**Transverse speed of sound, mean nearest-neighbour distance, bulk modulus and longitudinal speed of sound for a set of crystals of space group I4_1md**

I ran SevenNet-l3i5 calculations in SevenNet for 8 crystals of space group I4_1md, and the table below gives the transverse speed of sound, mean nearest-neighbour distance, bulk modulus and longitudinal speed of sound that came out of them.

<table>
<tr><th>crystal</th><th>transverse speed of sound (km/s)</th><th>mean nearest-neighbour distance (Å)</th><th>bulk modulus (GPa)</th><th>longitudinal speed of sound (km/s)</th></tr>
<tr><td>TiSiO4</td><td>5.388</td><td>1.8027</td><td>232</td><td>9.7</td></tr>
<tr><td>TiVO4</td><td>4.606</td><td>1.9254</td><td>223</td><td>9.0</td></tr>
<tr><td>CrFeB2</td><td>4.245</td><td>1.9560</td><td>256</td><td>8.0</td></tr>
<tr><td>GaIrO4</td><td>3.111</td><td>1.9573</td><td>213</td><td>6.2</td></tr>
<tr><td>MgZnF4</td><td>3.245</td><td>2.0236</td><td>94</td><td>6.2</td></tr>
<tr><td>NbN</td><td>4.201</td><td>2.2277</td><td>266</td><td>7.5</td></tr>
<tr><td>NbP</td><td>3.970</td><td>2.5449</td><td>193</td><td>7.2</td></tr>
<tr><td>NbAs</td><td>3.025</td><td>2.6400</td><td>178</td><td>5.9</td></tr>
</table>

TiSiO4 comes out with the highest transverse speed of sound in the table (5.388 km/s), and NbAs with the lowest transverse speed of sound (3.025 km/s). The longitudinal speed of sound follows the transverse speed of sound fairly well, in the sense that crystals whose transverse speed of sound is higher mostly have a higher longitudinal speed of sound too. Take NbN 4.201 km/s, NbP 3.970 km/s, NbAs 3.025 km/s, where one element moves down its group and the rest stay the same. The transverse speed of sound goes down at every step.